For 11 point defects in crystals that contain copper, the maximum gap near the Fermi level, outward shift of the neighbours and defect formation energy given below were obtained from r2SCAN calculations carried out in the unnamed plane-wave code.

<table>
<tr><th>crystal</th><th>crystal structure</th><th>defect</th><th>max. gap near the Fermi level (eV)</th><th>mean outward shift of neighbours (Å)</th><th>defect formation energy (eV)</th></tr>
<tr><td>ScGaCu2O4</td><td>P-3m1</td><td>Ga vacancy, cell of 31 atoms</td><td>1.775</td><td>0.188</td><td>6.90</td></tr>
<tr><td>TaCu3Se4</td><td>P-43m</td><td>Cu vacancy, cell of 31 atoms</td><td>1.765</td><td>0.018</td><td>1.06</td></tr>
<tr><td>Li2CuWMoO8</td><td>P1</td><td>Li vacancy (site 1 of 2), cell of 25 atoms</td><td>1.212</td><td>0.089</td><td>4.98</td></tr>
<tr><td>LiIn2CuTe4</td><td>I-4</td><td>Li-on-Cu antisite, +2% biaxial strain in the (001) plane, cell of 32 atoms</td><td>1.148</td><td>0.119</td><td>-1.70</td></tr>
<tr><td>CuAgBr2</td><td>P-4m2</td><td>Ag vacancy, cell of 31 atoms</td><td>1.115</td><td>-0.146</td><td>-0.17</td></tr>
<tr><td>GaCuSeS</td><td>Cc</td><td>Se vacancy, +0.75% biaxial strain in the (001) plane, cell of 31 atoms</td><td>0.927</td><td>0.036</td><td>2.68</td></tr>
<tr><td>ZnCu2GeS4</td><td>I-42m</td><td>Ge vacancy, cell of 31 atoms</td><td>0.720</td><td>-0.083</td><td>3.48</td></tr>
<tr><td>CuP2</td><td>P2_1/c</td><td>P vacancy (5-fold site), cell of 23 atoms</td><td>0.658</td><td>-0.083</td><td>2.32</td></tr>
<tr><td>GaInCu2O4</td><td>Pmma</td><td>In vacancy, cell of 31 atoms</td><td>0.358</td><td>0.104</td><td>6.10</td></tr>
<tr><td>InCu7O4</td><td>C2/m</td><td>In-on-Cu antisite (site 2 of 4), cell of 36 atoms</td><td>0.332</td><td>0.761</td><td>0.00</td></tr>
<tr><td>Na2Cu4S3</td><td>C2/m</td><td>Na vacancy (13-fold site), cell of 35 atoms</td><td>0.294</td><td>-0.022</td><td>1.88</td></tr>
</table>

The In-on-Cu antisite in InCu7O4 and the Ag vacancy in CuAgBr2 mark the two ends of the outward shift of the neighbours range, at 0.761 Å and -0.146 Å respectively. A comparison of the defect formation energy and outward shift of the neighbours columns reveals no consistent trend. Averaged over the 3 crystals that contain indium, the outward shift of the neighbours is 0.328 Å. For the remaining crystals the mean is 0.000 Å.